We calculated the lattice parameter a and formation energy of 9 crystals of space group P31m. The method was r2SCAN, and the program was GPAW.

| crystal | a (Å) | formation energy (eV/atom) |
|---|---|---|
| PtPb2 | 6.614 | -0.235 |
| Ca6Sb3Br2Cl | 8.067 | -1.660 |
| Ca6As3Br2Cl | 7.596 | -1.830 |
| Ca6P3Br2Cl | 7.432 | -1.827 |
| Ca6Bi3Br2Cl | 8.191 | -1.543 |
| GePb6C5 | 6.675 | 1.220 |
| Si8GeSn3 | 7.001 | 0.147 |
| Zn6P3I2Br | 6.966 | -0.480 |
| ZnCd5Te6 | 7.903 | -0.559 |

Crystals with a larger lattice parameter a tend to have a lower formation energy. The trend is not strict. Compare Ca6Bi3Br2Cl with Ca6As3Br2Cl. The lattice parameter a is 8.191 Å for Ca6Bi3Br2Cl and 7.596 Å for Ca6As3Br2Cl. The formation energy, however, is -1.543 eV/atom for Ca6Bi3Br2Cl and -1.830 eV/atom for Ca6As3Br2Cl, so that of Ca6Bi3Br2Cl is higher. In the series Ca6P3Br2Cl 7.432 Å, Ca6As3Br2Cl 7.596 Å, Ca6Sb3Br2Cl 8.067 Å, Ca6Bi3Br2Cl 8.191 Å, one element moves down its group. The lattice parameter a rises at each step.